Here we look at 9 point defects in crystals that contain indium. Their maximum shift of a host atom and maximum gap near the Fermi level were calculated with PBE+D3(BJ), using VASP 6.6.1, and are given in the table.

```
crystal	crystal structure	defect	max. shift of a host atom (Å)	max. gap near the Fermi level (eV)
InSbTeSe2	R3m	Te vacancy, cell of 34 atoms	0.3	0.2
GaIn3Se4	P3m1	Cu interstitial, cell of 33 atoms	0.3	0.2
Ga3InTe4	P3m1	Ga vacancy (site 2 of 3), cell of 31 atoms	1.2	0.3
In4TeSe2S	P3m1	Se-on-In antisite (site 3 of 4), cell of 32 atoms	1.6	0.4
Ga2In2Se3S	P3m1	Se-on-S antisite, cell of 32 atoms	0.0	0.5
InS	R3m	F interstitial, cell of 29 atoms	0.0	0.8
Ga2In2TeSeS2	P31m	Ga vacancy (site 4 of 4), cell of 23 atoms	0.6	0.9
GaInS2	R3m	In vacancy, cell of 27 atoms	1.5	1.0
LiInO2	P4/nmm	In-on-Li antisite, +1.5% biaxial strain in the (001) plane, cell of 32 atoms	0.2	1.1
```

For the 5 crystals in the table that contain selenium, the mean maximum gap near the Fermi level comes to 0.4 eV. For all the others it is 0.8 eV. Comparing the maximum shift of a host atom with the maximum gap near the Fermi level does not show a clear pattern for these crystals.